**Summary of work function, mean nearest-neighbour distance and density of states near the Fermi level across films with (001) faces that contain copper**

Entries: 14 films with (001) faces that contain copper. Columns: work function, mean nearest-neighbour distance and density of states near the Fermi level, as calculated with PBE in GPAW.

| crystal | crystal structure | film | work function (eV) | mean nearest-neighbour distance (Å) | DOS within 0.2 eV of the Fermi level (states/eV per atom) |
|---|---|---|---|---|---|
| MgAl2Cu(001) | Cmcm | 3.6 Å | 4.08 | 2.55 | 0.823 |
| Cu2As(001) | P4/nmm | 5.9 Å | 4.99 | 2.59 | 0.466 |
| Al2CuAgAu(001) | – | 9 Å, Au at the surface | 4.46 | 2.57 | 0.324 |
| Cu2Au3(001) | – | 10 Å, Cu at the surface | 4.21 | 2.70 | 0.313 |
| Sc3Cu2Ag4(001) | – | 14 Å, Cu at the surface | 4.60 | 2.82 | 0.780 |
| TiCu(001) | P4/nmm | 5.9 Å | 4.12 | 2.59 | 2.372 |
| Cu2Ru(001) | I4/mmm | 5.8 Å | 4.66 | 2.56 | 0.898 |
| Fe2CuAuBi2(001) | P-4m2 | 22.7 Å | 3.88 | 2.72 | 0.972 |
| Cu(001) | – | 7 Å, Cu at the surface | 4.58 | 2.53 | 0.353 |
| NiCu2Sn(001) | Cmcm | 4.3 Å | 4.47 | 2.53 | 0.614 |
| MgCuAs(001) | P4/nmm | 19.0 Å | 3.29 | 2.63 | 0.083 |
| Al2CuAgPt(001) | – | 9 Å, Pt at the surface | 4.59 | 2.51 | 0.412 |
| Al2NiCuAg(001) | – | 9 Å, Ni at the surface | 4.54 | 2.42 | 0.361 |
| CuSn(001) | – | 7 Å, Sn at the surface | 3.66 | 2.53 | 0.283 |

The mean nearest-neighbour distance ranges from 2.42 Å for Al2NiCuAg(001) to 2.82 Å for Sc3Cu2Ag4(001). This table shows no consistent relation between the mean nearest-neighbour distance and the density of states near the Fermi level.